Below are PET-OMat-S results for 6 point defects in crystals that contain indium. The calculations were run in UPET and give the substitution energy, change in volume per atom and distance to the site's neighbours of each crystal.

| crystal | crystal structure | defect | substitution energy (eV) | change in volume (%) | mean distance to neighbours (Å) |
|---|---|---|---|---|---|
| Ga2InAs3 | Pmm2 | Be-doped, cell of 24 atoms | 0.5 | -2.837 | 2.3184 |
| Al3InN4 | Pm-3m | Ti-doped, cell of 32 atoms | -4.9 | -2.701 | 2.0432 |
| In2CdO4 | spinel | Ti-doped, cell of 28 atoms | -3.4 | -1.338 | 2.0287 |
| In2TeSe | R-3m | S-doped, cell of 28 atoms | 0.1 | -0.902 | 2.9311 |
| In7Au4Sn | P-43m | Mg-doped, cell of 24 atoms | -0.5 | -0.755 | 2.8377 |
| In2S3 | R-3c | Te-doped, cell of 40 atoms | 1.0 | 1.875 | 2.8653 |

The distance to the site's neighbours of S-doped In2TeSe is the largest in this set, at 2.9311 Å. At the other end, Ti-doped In2CdO4 has a distance to the site's neighbours of 2.0287 Å. Crystals with a higher substitution energy tend to have a larger distance to the site's neighbours. The trend is not strict. Be-doped Ga2InAs3 and S-doped In2TeSe run against this trend. Be-doped Ga2InAs3 has the higher substitution energy (0.5 eV against 0.1 eV). Yet its distance to the site's neighbours is smaller, at 2.3184 Å against 2.9311 Å. Each defect is neutral. The energies are computed with the pure elements as the source and sink of exchanged atoms.